**Crystals of space group R3 that contain oxygen and their computed transverse speed of sound, elastic constant C13 and minimum optical phonon frequency**

For 18 crystals of space group R3 that contain oxygen, we calculated transverse speed of sound, elastic constant C13 and minimum optical phonon frequency with CHGNet 0.3.0 as implemented in the chgnet package, and the results are collected below.

```json
[
  {"crystal": "Li2NbVO6", "transverse speed of sound (km/s)": 3.313, "C13 (GPa)": 49.8, "min. optical phonon at Γ (cm⁻¹)": 151},
  {"crystal": "Cr3NiO6", "transverse speed of sound (km/s)": 3.265, "C13 (GPa)": 103.0, "min. optical phonon at Γ (cm⁻¹)": 143},
  {"crystal": "Li2TiMoO6", "transverse speed of sound (km/s)": 2.500, "C13 (GPa)": 28.1, "min. optical phonon at Γ (cm⁻¹)": 142},
  {"crystal": "Sc2FeRuO6", "transverse speed of sound (km/s)": 2.609, "C13 (GPa)": 98.9, "min. optical phonon at Γ (cm⁻¹)": 138},
  {"crystal": "ScFe3O6", "transverse speed of sound (km/s)": 3.309, "C13 (GPa)": 98.7, "min. optical phonon at Γ (cm⁻¹)": 134},
  {"crystal": "InNi2PO6", "transverse speed of sound (km/s)": 2.946, "C13 (GPa)": 123.7, "min. optical phonon at Γ (cm⁻¹)": 117},
  {"crystal": "ScMn2BiO6", "transverse speed of sound (km/s)": 2.426, "C13 (GPa)": 80.0, "min. optical phonon at Γ (cm⁻¹)": 103},
  {"crystal": "Ti2CdNiO6", "transverse speed of sound (km/s)": 2.856, "C13 (GPa)": 80.5, "min. optical phonon at Γ (cm⁻¹)": 97},
  {"crystal": "Fe3TeO6", "transverse speed of sound (km/s)": 2.167, "C13 (GPa)": 82.1, "min. optical phonon at Γ (cm⁻¹)": 91},
  {"crystal": "Ti2MnSnO6", "transverse speed of sound (km/s)": 2.799, "C13 (GPa)": 72.3, "min. optical phonon at Γ (cm⁻¹)": 91},
  {"crystal": "La2TiBiO6", "transverse speed of sound (km/s)": 1.532, "C13 (GPa)": 55.5, "min. optical phonon at Γ (cm⁻¹)": 84},
  {"crystal": "LaScRuBiO6", "transverse speed of sound (km/s)": 1.960, "C13 (GPa)": 97.1, "min. optical phonon at Γ (cm⁻¹)": 80},
  {"crystal": "LaFe2BiO6", "transverse speed of sound (km/s)": 2.371, "C13 (GPa)": 52.4, "min. optical phonon at Γ (cm⁻¹)": 74},
  {"crystal": "Ti2FeRuO6", "transverse speed of sound (km/s)": 2.042, "C13 (GPa)": 124.2, "min. optical phonon at Γ (cm⁻¹)": 73},
  {"crystal": "TiRu2PbO6", "transverse speed of sound (km/s)": 1.741, "C13 (GPa)": 121.5, "min. optical phonon at Γ (cm⁻¹)": 71},
  {"crystal": "Fe2RuBiO6", "transverse speed of sound (km/s)": 2.026, "C13 (GPa)": 75.5, "min. optical phonon at Γ (cm⁻¹)": 70},
  {"crystal": "ZrFe2PbO6", "transverse speed of sound (km/s)": 2.245, "C13 (GPa)": 72.7, "min. optical phonon at Γ (cm⁻¹)": 68},
  {"crystal": "Hf2AgSbO6", "transverse speed of sound (km/s)": 1.985, "C13 (GPa)": 62.2, "min. optical phonon at Γ (cm⁻¹)": 59}
]
```

For the transverse speed of sound, the extremes are Li2NbVO6 (3.313 km/s) and La2TiBiO6 (1.532 km/s). On the whole, the minimum optical phonon frequency follows the transverse speed of sound: a crystal with a higher transverse speed of sound usually has a higher minimum optical phonon frequency. The tendency does not hold for ZrFe2PbO6 and La2TiBiO6. The transverse speed of sound is 2.245 km/s for ZrFe2PbO6 and 1.532 km/s for La2TiBiO6, while the minimum optical phonon frequency is 68 cm⁻¹ and 84 cm⁻¹ respectively, so the minimum optical phonon frequency of ZrFe2PbO6 is lower.